### Calculated volumes per atom of crystals of space group I-4m2

The table lists the volumes per atom of 12 crystals of space group I-4m2, calculated with r2SCAN in GPAW. The column for mean atomic mass reflects only the formula of each crystal, not any calculated property.

| crystal | mean atomic mass (u) | volume per atom (Å³) |
|---|---|---|
| TiWO4 | 49 | 10.951 |
| AlGa2N3 | 35 | 11.274 |
| NaLiPtH4 | 33 | 11.285 |
| TiMoN | 53 | 11.909 |
| MgCdCu4 | 65 | 14.224 |
| Au4NCl | 140 | 18.825 |
| AlGa2P3 | 43 | 20.578 |
| HfTiS4 | 59 | 21.961 |
| AlGa2As3 | 65 | 22.917 |
| Ga2AgAsSe2 | 80 | 24.313 |
| Cd2HgS3 | 87 | 25.640 |
| AlGa2Sb3 | 89 | 28.984 |

A higher mean atomic mass tends to go with a larger volume per atom, although not in every case. Take Au4NCl and AlGa2As3. The mean atomic mass of Au4NCl is higher, 140 u against 65 u, but its volume per atom, 18.825 Å³, is smaller than that of AlGa2As3, 22.917 Å³. The volume per atom is largest for AlGa2Sb3, with 28.984 Å³, and smallest for TiWO4, with 10.951 Å³.